Values of density, mean nearest-neighbour distance and band gap calculated for crystals of four elements

The density, mean nearest-neighbour distance and band gap reported here for 12 crystals of four elements are calculated values. They were obtained with VASP 6.6.1, using LAK.

\begin{tabular}{lrrrr}
\hline
crystal & structure & density (g/cm³) & mean nearest-neighbour distance (Å) & band gap (eV) \\
\hline
RbK2BiCl6 & Fm-3m & 2.56 & 3.0150 & 4.30 \\
RbK2ScCl6 & Fm-3m & 2.10 & 2.8212 & 4.78 \\
ZrTiSiGe & Pmmm & 5.69 & 2.7300 & 0.00 \\
Mg3Cd3SeS5 & P31m & 3.56 & 2.5038 & 2.54 \\
Mg3CdSeS3 & Amm2 & 3.05 & 2.4926 & 2.78 \\
Zn5TeSeS3 & Imm2 & 4.59 & 2.4341 & 1.75 \\
Zn3HgSe2S2 & P3m1 & 5.41 & 2.4280 & 1.37 \\
Sc2Hf2InN5 & R-3m & 7.86 & 2.2779 & 0.49 \\
Zr2Hf2CN3 & R-3m & 9.99 & 2.2749 & 0.00 \\
Hf2Ti2WC5 & R3m & 10.27 & 2.2223 & 0.00 \\
ZrTi2Pb3O9 & Pmm2 & 7.40 & 2.0315 & 2.74 \\
Ta2NbSiC4 & P3m1 & 8.17 & 2.0149 & 0.00 \\
\hline
\end{tabular}

Among the crystals in the table, 3 contain carbon. Their mean band gap is 0.00 eV, while that of the others is 2.31 eV. In general, a higher density is accompanied by a smaller band gap. This trend is not followed by Sc2Hf2InN5 and ZrTiSiGe. For Sc2Hf2InN5, the density is 7.86 g/cm³ and the band gap is 0.49 eV, while for ZrTiSiGe they are 5.69 g/cm³ and 0.00 eV. Thus the density of Sc2Hf2InN5 is higher, but its band gap is larger.